This entry collects 11 crystals of space group P6_3/mcm that contain silicon. For each one, the lattice parameter a and formation energy were calculated with MACE-MPA-0, and the runs were done in MACE 0.3.16.

| crystal | a (Å) | formation energy (eV/atom) |
|---|---|---|
| Zr5SiSb3 | 8.6740 | -0.81 |
| Zr5Si3 | 7.9504 | -0.81 |
| Hf5Si3 | 7.8376 | -0.74 |
| Zr3Ti2Si3 | 7.7927 | -0.85 |
| Zr3Mo2Si3 | 7.7422 | -0.73 |
| Zr3W2Si3 | 7.7113 | -0.64 |
| Hf3W2Si3 | 7.6274 | -0.61 |
| Nb5Si3 | 7.5936 | -0.61 |
| Ta5Si3 | 7.5384 | -0.52 |
| Ti5Si3 | 7.4821 | -0.78 |
| Ti3W2Si3 | 7.4319 | -0.59 |

There is a general tendency for a larger lattice parameter a to go with a lower formation energy. Do not expect it to hold for every pair. A case that breaks the pattern is Zr3W2Si3. Its lattice parameter a of 7.7113 Å is larger than the 7.4821 Å of Ti5Si3, and yet its formation energy, at -0.64 eV/atom, is higher than the -0.78 eV/atom of Ti5Si3.